Sheets that contain sulfur: layer spacing and effective hole mass

For 6 sheets that contain sulfur, layer spacing and effective hole mass were calculated with r2SCAN+D3(BJ) using VASP 6.6.1. The results are tabulated below.

```
crystal        form  layer spacing (Å)  hole mass (mₑ)
Mo2TeSe2S  2 layers              7.039            1.83
Mo4Se7S    2 layers              6.489            1.31
Mo4Se5S3   2 layers              6.442            1.25
W3MoS8     2 layers              6.215            0.98
WMo3S8     2 layers              6.193            1.03
ZrSeS      3 layers              6.029            0.24
```

The effective hole mass is largest for Mo2TeSe2S, at 1.83 mₑ, and smallest for ZrSeS, at 0.24 mₑ. Crystals with a larger effective hole mass mostly have a larger layer spacing. An exception: the effective hole mass of WMo3S8 is larger than that of W3MoS8 (1.03 mₑ against 0.98 mₑ), whereas its layer spacing is smaller (6.193 Å against 6.215 Å).